For 6 crystals that contain germanium, the table gives the minimum direct gap and bulk modulus calculated with PBE in VASP.

```
crystal         structure  minimum direct gap (eV)  bulk modulus (GPa)
Ge2Sn2Te3Se            Cm                    0.451                30.1
Mg2Ge        antifluorite                    0.962                50.3
ScNbGe2O6            Amm2                    2.947                78.5
HfGeO4               P2/c                    3.830               170.4
ZrGeO4               P2_1                    3.015               177.2
HfGeO4             I4_1/a                    4.105               204.4
```

Minimum direct gap ranges from 0.451 eV for Ge2Sn2Te3Se to 4.105 eV for HfGeO4 (I4_1/a). Crystals with a larger minimum direct gap mostly have a higher bulk modulus as well. Against the tendency, HfGeO4 (P2/c) has a larger minimum direct gap than ZrGeO4 (3.830 eV against 3.015 eV) and still a bulk modulus that is lower, 170.4 GPa against 177.2 GPa.